Computed formation energy, density and c-axis lattice thermal conductivity at 300 K for crystals that contain magnesium

Listed below are 11 crystals that contain magnesium together with their formation energy, density and c-axis lattice thermal conductivity at 300 K, as calculated with PBEsol using VASP 6.6.1.

```
crystal     structure  formation energy (eV/atom)  density (g/cm³)  c-axis lattice thermal conductivity at 300 K (W/(m K))
MgMoN2       P6_3/mmc                      −1.088            6.440                                                   28.69
Mg2GaIn3O8       R-3m                      −2.020            5.729                                                   16.30
MgCd2O3          P3m1                      −1.536            5.543                                                    8.08
MgGeO3            R-3                      −2.269            4.922                                                   13.10
MgCd2Se3         P3m1                      −0.776            4.886                                                    3.72
MgCd2SeS2       I-4m2                      −0.857            4.330                                                    5.13
MgZnO2          P-4m2                      −2.091            4.264                                                   33.16
MgCd2S3          P3m1                      −0.882            3.976                                                    8.54
Mg2TeSe          P3m1                      −1.000            3.580                                                    6.99
Mg2Zn3SeS4      I-4m2                      −0.996            3.555                                                    6.68
Mg3BN3         P4/mmm                      −0.913            2.802                                                   10.94
```

Crystals with a higher formation energy tend to have a lower c-axis lattice thermal conductivity at 300 K. One counterexample is MgMoN2, whose formation energy of −1.088 eV/atom is higher than that of MgGeO3 (−2.269 eV/atom). Its c-axis lattice thermal conductivity at 300 K of 28.69 W/(m K) is nevertheless higher than the 13.10 W/(m K) found for MgGeO3.

Averaged over the 4 crystals that contain selenium, the c-axis lattice thermal conductivity at 300 K is 5.63 W/(m K). For the remaining crystals the mean is 16.97 W/(m K). In the series MgCd2O3 8.08 W/(m K), MgCd2S3 8.54 W/(m K), MgCd2Se3 3.72 W/(m K), one element is replaced by the next heavier member of its group, but the c-axis lattice thermal conductivity at 300 K does not change in one direction throughout. Among these crystals, MgZnO2 has the highest c-axis lattice thermal conductivity at 300 K, at 33.16 W/(m K), and MgCd2Se3 the lowest, at 3.72 W/(m K).